On the band gaps of crystals that contain zirconium

Using VASP 6.6.1 with PBE0, the band gaps were computed for 6 crystals that contain zirconium. The table below summarises the results. These calculations were based on structures that had earlier been relaxed with r2SCAN. Unlike the other columns, the mean atomic mass was taken from the formula rather than calculated.

```
crystal            structure  band gap (eV)  mean atomic mass (u)
ZrO2                    Pbcn           6.75                  41.1
ZrO2                  rutile           6.00                  41.1
ZrO2                fluorite           5.74                  41.1
BaZrO3      cubic perovskite           5.45                  55.3
CaZr2PbO6              I-42m           5.36                  52.6
BaSrZrTiO6                Pm           4.72                  46.0
```

On the whole, where the band gap was larger, the mean atomic mass was lower. One exception was BaZrO3, whose band gap of 5.45 eV was larger than the 4.72 eV of BaSrZrTiO6, while its mean atomic mass, 55.3 u, was higher than that of BaSrZrTiO6, 46.0 u. No crystal in the table exceeded ZrO2 (Pbcn) in band gap (6.75 eV), and none fell below BaSrZrTiO6 (4.72 eV).